Crystals of space group P4mm compared by minimum direct gaps

This table collects 7 crystals of space group P4mm together with their minimum direct gaps. The values come from calculations with LDA, run in GPAW. The crystal structures themselves come from an earlier relaxation with r2SCAN, a separate method. The mean atomic mass is worked out from the formula, not from the calculations.

| crystal | mean atomic mass (u) | minimum direct gap (eV) |
|---|---|---|
| MgTiO3 | 24 | 3.1 |
| MgZrO3 | 33 | 2.6 |
| PbTiO3 | 61 | 2.5 |
| CsTlICl | 125 | 2.5 |
| MgHfO3 | 50 | 2.3 |
| NaSn2BiO6 | 57 | 1.8 |
| Pb2TeSe | 155 | 0.5 |

The largest minimum direct gap belongs to MgTiO3 (3.1 eV), and the smallest to Pb2TeSe (0.5 eV). Crystals with a larger minimum direct gap mostly have a lower mean atomic mass. The trend is not followed by CsTlICl and NaSn2BiO6. The minimum direct gap of CsTlICl is larger (2.5 eV, against 1.8 eV for NaSn2BiO6), while the mean atomic mass of CsTlICl, at 125 u, is higher than the 57 u of NaSn2BiO6. In the series MgTiO3 3.1 eV, MgZrO3 2.6 eV, MgHfO3 2.3 eV, one element moves down its group step by step, and the minimum direct gap decreases with each step. On average, the minimum direct gap is 2.7 eV for the 3 crystals that contain magnesium and 1.8 eV for the remaining ones.